The following table reports calculated values of the effective electron mass and band gap for 10 crystals that contain oxygen, obtained at the LDA (VWN) level in FLEUR. Before these calculations, all structures were relaxed using PBE. Mean atomic masses are included for reference and follow from the formulas rather than from any calculation.

| crystal | electron mass (mₑ) | mean atomic mass (u) | band gap (eV) |
|---|---|---|---|
| HfO2 (P2_1/c) | 1.4 | 70 | 3.8 |
| LaLu2ScO6 (P3m1) | 1.3 | 63 | 3.4 |
| LuTaO4 (P2_1) | 1.8 | 70 | 3.1 |
| LaGaO3 (Imma) | 0.4 | 51 | 3.0 |
| Ca2ZrSnO6 (P4/mmm) | 0.3 | 39 | 2.5 |
| Sr2ZnMoO6 (Fm-3m) | 1.4 | 43 | 2.1 |
| Ca4SnPbO8 (P2/m) | 0.4 | 44 | 1.8 |
| TiSiO4 (I4_1md) | 1.8 | 23 | 1.4 |
| HfGeO4 (Cmmm) | 0.3 | 53 | 1.4 |
| Mg2ZrSnO6 (P4/mmm) | 0.2 | 35 | 0.6 |

The largest band gap in the set belongs to HfO2 (3.8 eV), and the smallest to Mg2ZrSnO6 (0.6 eV). The data suggest that the band gap is generally larger in crystals whose mean atomic mass is higher. A counterexample is provided by HfGeO4, whose mean atomic mass is higher than that of Ca2ZrSnO6 (53 u against 39 u) while its band gap is smaller (1.4 eV against 2.5 eV). A mean band gap of 1.6 eV is found for the 3 crystals that contain tin, whereas the others reach an average of 2.6 eV.